Minimum direct gaps for a set of crystals that contain molybdenum

This table holds calculated values for 14 crystals that contain molybdenum. It gives their minimum direct gaps. HSE06@PBE in GPAW was used. All structures had been relaxed with rVV10 first. That is a different method from the one used here. Note on the mean atomic mass: it is taken from the formula. It was not calculated.

```
crystal    structure  minimum direct gap (eV)  mean atomic mass (u)
MoO3          P2_1/m                     4.36                  36.0
WMoO6         P2_1/m                     3.75                  47.0
MoS2             R3m                     2.08                  53.4
WMo3S8         P-6m2                     2.09                  60.7
Mo2SeS3         P3m1                     1.66                  61.2
WMoS4          P-3m1                     2.07                  68.0
Mo2TeS3         P3m1                     1.26                  69.3
WMoSe4         P-3m1                     1.79                  99.3
MoTeSe         P-6m2                     0.80                 100.8
WMoTe2Se2      P-6m2                     1.16                 115.5
WMoTe2Se2       P3m1                     1.00                 115.5
WMoTe3S         P3m1                     1.13                 115.8
WMoTe4         P-3m1                     1.34                 131.7
WMoTe4          Pmma                     1.28                 131.7
```

The largest value of the minimum direct gap is 4.36 eV, for MoO3. The smallest is 0.80 eV, for MoTeSe. Crystals with a higher mean atomic mass mostly have a smaller minimum direct gap.

The tendency does not hold for WMoTe4 (P-3m1) and MoTeSe. The mean atomic mass of WMoTe4 (P-3m1) is higher (131.7 u, against 100.8 u for MoTeSe). Its minimum direct gap is larger (1.34 eV, against 0.80 eV). Consider WMoS4 2.07 eV, WMoSe4 1.79 eV, WMoTe4 (P-3m1) 1.34 eV. One element goes down a group from each crystal to the next. The minimum direct gap falls every time. The mean minimum direct gap is 1.14 eV for the crystals that contain tellurium. There are 7 of them. The mean for all other crystals is 2.54 eV. These calculations do not show whether all of these crystals can be made. Some exist only on paper.